Computed maximum gap near the Fermi level and maximum atomic spin moment of point defects in crystals that contain silicon

Calculations with PBE+D3 in GPAW 26.7.0 provided the maximum gap near the Fermi level and maximum atomic spin moment of the 11 point defects in crystals that contain silicon collected in the following table. The calculations rest on crystal structures obtained beforehand by relaxation with PBEsol.

| crystal | crystal structure | defect | max. gap near the Fermi level (eV) | max. spin moment of an atom (μB) |
|---|---|---|---|---|
| Si3GeO8 | C2 | F interstitial, cell of 25 atoms | 4.559 | 0.21 |
| Na4SiO4 | P-1 | Na vacancy (site 1 of 4), cell of 35 atoms | 3.501 | 0.08 |
| SiO2 | P4_2/mnm | F interstitial, cell of 25 atoms | 3.498 | 0.39 |
| Al2Ga2SiO8 | C2/m | Al vacancy, cell of 25 atoms | 3.461 | 0.40 |
| Si3N4 | I-43d | Si vacancy, cell of 27 atoms | 3.382 | 0.23 |
| Si3SnO8 | C2 | In-doped, cell of 24 atoms | 3.216 | 0.10 |
| Si2GeN4 | P2_1/m | Si vacancy (site 1 of 2), cell of 27 atoms | 2.831 | 0.36 |
| SiGeO4 | P-42_1m | 12.5% N | 2.230 | 0.29 |
| SnSiO4 | P-42_1m | 12.5% N | 1.712 | 0.26 |
| Si2Ge3SnN8 | Pm | Ge vacancy (site 2 of 3), cell of 27 atoms | 1.313 | 0.34 |
| Si3Ge3N8 | R3 | N interstitial, cell of 29 atoms | 1.064 | 0.16 |

The values of the maximum atomic spin moment span the interval between 0.08 μB, found for the Na vacancy in Na4SiO4, and 0.40 μB, found for the Al vacancy in Al2Ga2SiO8. In the present set, the maximum atomic spin moment offers no clear indication of the maximum gap near the Fermi level.